Films with (010) faces that contain nickel: calculated surface energy and mean nearest-neighbour distance

Here we have 14 films with (010) faces that contain nickel, and for each of them the surface energy and mean nearest-neighbour distance as calculated with EAM. The calculations were run in LAMMPS.

| crystal | crystal structure | film | surface energy (J/m²) | mean nearest-neighbour distance (Å) |
|---|---|---|---|---|
| Al3Ni(010) | C2/m | 5.6 Å | 1.379 | 2.5656 |
| CoNiPt(010) | Imm2 | 3.6 Å | 2.549 | 2.5419 |
| Fe3NiPdPt(010) | Amm2 | 7.4 Å | 2.035 | 2.5351 |
| FeNiPd(010) | Imm2 | 3.5 Å | 1.762 | 2.5288 |
| Al2Ni(010) | P2_1/m | 4.2 Å | 1.514 | 2.5210 |
| Fe3CoNiPd(010) | Cm | 7.2 Å | 1.731 | 2.5069 |
| NiCu2(010) | Immm | 10.6 Å | 2.455 | 2.5050 |
| NiCu3(010) | C2/m | 6.3 Å | 2.440 | 2.4924 |
| CoNi2Pd(010) | C2/m | 7.8 Å | 1.921 | 2.4905 |
| FeCoNi(010) | Imm2 | 7.0 Å | 1.848 | 2.4804 |
| Fe2CoNi(010) | Cm | 7.5 Å | 1.930 | 2.4603 |
| Fe4Ni(010) | Fmmm | 4.0 Å | 1.618 | 2.4387 |
| Fe6Co5Ni(010) | Cmmm | 5.9 Å | 1.742 | 2.4290 |
| Al2CoNi(010) | Pmc2_1 | 4.9 Å | 2.325 | 2.3463 |

The largest mean nearest-neighbour distance in the table belongs to Al3Ni(010), at 2.5656 Å, and the smallest to Al2CoNi(010), at 2.3463 Å. In this set, the mean nearest-neighbour distance does not follow the surface energy in any recognisable way.